# Crystals that contain indium: effective hole mass, effective electron mass, transverse speed of sound and minimum optical phonon frequency

The table lists 7 crystals that contain indium with their effective hole mass, effective electron mass, transverse speed of sound and minimum optical phonon frequency. We calculate all values with PBEsol in VASP.

```
crystal     structure  hole mass (mₑ)  electron mass (mₑ)  transverse speed of sound (km/s)  min. optical phonon at Γ (cm⁻¹)
Sc3AlInN5          Cm            0.58               0.494                             5.171                             46.6
YScIn2N4          R3m            0.41               0.377                             3.955                             88.7
LuScIn2N4        P2/m            0.40               0.228                             3.498                             99.4
InBr             Cmcm            0.24               0.188                             1.355                             24.1
AlGa2In3P6       C222            0.19               0.107                             3.054                             73.2
GaIn4P5          Imm2            0.13               0.058                             2.745                             56.1
AlIn2As2P       I-4m2            0.11               0.048                             2.609                             56.5
```

The transverse speed of sound ranges from 1.355 km/s for InBr to 5.171 km/s for Sc3AlInN5. As a rule, a larger effective electron mass comes with a higher transverse speed of sound. The rule is a tendency, not a law. An exception is InBr against GaIn4P5: InBr has the larger effective electron mass of the two (0.188 mₑ against 0.058 mₑ), yet its transverse speed of sound of 1.355 km/s is lower than that of GaIn4P5 (2.745 km/s). The 3 crystals that contain scandium have a mean transverse speed of sound of 4.208 km/s. The others have a mean of 2.441 km/s.